For 13 crystals that contain phosphorus, we calculated the band gap, effective electron mass and effective hole mass with r2SCAN, running GPAW 26.7.0. Here is what came out. The crystal structures were relaxed beforehand with PBEsol. The mean atomic mass is given by the formula of each crystal and is not an output of the calculations.

```
crystal        structure  band gap (eV)  electron mass (mₑ)  mean atomic mass (u)  hole mass (mₑ)
Al4GaIn5As6P4         Pm           1.09                0.10                    66            0.22
In3AsP2           Cmc2_1           0.83                0.06                    80            0.16
AlIn3P4              R3m           1.54                0.12                    62            0.23
KInP2S7               C2           2.50                1.29                    40            1.03
Ga5InAs2P4            P1           1.41                0.15                    61            0.26
GaBP2                R3m           0.62                0.31                    36            0.26
Li5PO              F-43m           1.16                0.21                    12            0.41
Ga2InP3               Cm           1.51                0.22                    58            0.29
Al2GaIn2As3P2         Pm           1.29                0.10                    64            0.23
OsAsP               P2/m           0.77                0.75                    99            0.32
GaInBP3             P3m1           0.41                0.17                    48            0.24
Ga5In3P8              Pm           1.55                0.17                    59            0.27
Ga3In2P5              C2           1.82                0.11                    59            0.21
```

The effective hole mass ranges from 0.16 mₑ for In3AsP2 up to 1.03 mₑ for KInP2S7. On the whole, the effective hole mass follows the effective electron mass upward, although some crystals may not fit the trend. A case that breaks the pattern is GaBP2 next to Li5PO. Its effective electron mass is larger, 0.31 mₑ compared with 0.21 mₑ, and still its effective hole mass is smaller, 0.26 mₑ compared with 0.41 mₑ.